A comparison of density, elastic constant C11 and minimum optical phonon frequency among crystals of space group P4/mmm

The density, elastic constant C11 and minimum optical phonon frequency shown below for 13 crystals of space group P4/mmm were calculated with PET-OMat-S+D3(BJ), with every run done in UPET.

```
crystal     density (g/cm³)  C11 (GPa)  min. optical phonon at Γ (cm⁻¹)
Sc5InN6               5.104     405.67                           101.64
Na3HI2                2.917      29.69                          −148.62
K5PH2                 1.489      29.01                            58.33
LiMg6InO8             4.193     278.75                           134.69
YSc5N6                4.662     395.17                           119.37
CsNaPb2Cl6            3.513      51.32                            16.90
Na5PH2                1.489      42.30                           104.94
K3HI2                 2.484      20.69                           −82.55
Sc2AlGaN4             4.914     453.82                           116.14
Rb5PH2                2.568      24.76                            28.82
Li5PH2                1.140      77.34                           253.54
Sc2AlInN4             5.420     411.52                           −73.18
CsNaPb2Br6            4.114      45.72                            14.55
```

Where the density is higher, the elastic constant C11 is usually higher too. Na3HI2 goes against the trend when set beside Li5PH2. Its density is higher, 2.917 g/cm³ against 1.140 g/cm³, while its elastic constant C11 is lower, 29.69 GPa against 77.34 GPa.

Although the density of LiMg6InO8 (4.193 g/cm³) is close to that of CsNaPb2Br6 (4.114 g/cm³), their elastic constant C11 differs clearly, at 278.75 GPa and 45.72 GPa. Among the crystals that contain nitrogen, 4 in number, the mean elastic constant C11 is 416.55 GPa, against 66.62 GPa among the others. In the phonon table, any negative frequency should be taken as an imaginary one. A structure with imaginary frequencies is not stable in the form that was computed. Some of the crystals considered here exist only on paper, and calculations like these do not show which of them can be made.